**Point defects in crystals that contain cobalt: maximum atomic spin moment and density of states near the Fermi level**

For this table we took 9 point defects in crystals that contain cobalt and ran PBEsol calculations in the unnamed plane-wave code to get their maximum atomic spin moment and density of states near the Fermi level.

```
crystal    crystal structure                                                                             defect  max. spin moment of an atom (μB)  DOS within 0.4 eV of the Fermi level (states/eV per atom)
LaTbCo4                F-43m                                                          Y-doped, cell of 24 atoms                               5.8                                                      1.961
CoNi9Pd2              P4/mmm                                  Pd-on-Ni antisite (site 2 of 4), cell of 48 atoms                               1.8                                                      1.414
CoNiRu2                 Pmmm                                                                             25% Fe                               2.3                                                      1.330
Nb2Co7Mo4                R3m                                                                             25% Fe                               1.9                                                      1.298
Co3Ir2                 P-6m2                                                                           8.33% Ni                               1.7                                                      1.227
Co3Ir                  P-6m2                                       Co vacancy (next to 12 Co), cell of 35 atoms                               1.8                                                      1.202
Co2AuSn                 Pmmm  Co vacancy (site 1 of 2), +1% biaxial strain in the (100) plane, cell of 31 atoms                               0.9                                                      1.129
Co4Cu3                  P3m1                                                                           12.5% Ni                               1.6                                                      0.781
TaAlCo2              Heusler                                           far pair of Ir dopants, cell of 32 atoms                               1.0                                                      0.634
```

Looking down the density of states near the Fermi level column, Y-doped LaTbCo4 came out on top with 1.961 states/eV per atom, while TaAlCo2 (far pair of Ir dopants) was at the other end with 0.634 states/eV per atom. As a tendency rather than a strict rule, the crystals with the higher densities of states near the Fermi level also had the larger maximum atomic spin moments. An exception we marked was the Pd-on-Ni antisite in CoNi9Pd2. Its density of states near the Fermi level of 1.414 states/eV per atom was higher than the 1.298 states/eV per atom of Nb2Co7Mo4 with 25% Fe, but its maximum atomic spin moment of 1.8 μB came out smaller than the 1.9 μB of Nb2Co7Mo4 with 25% Fe.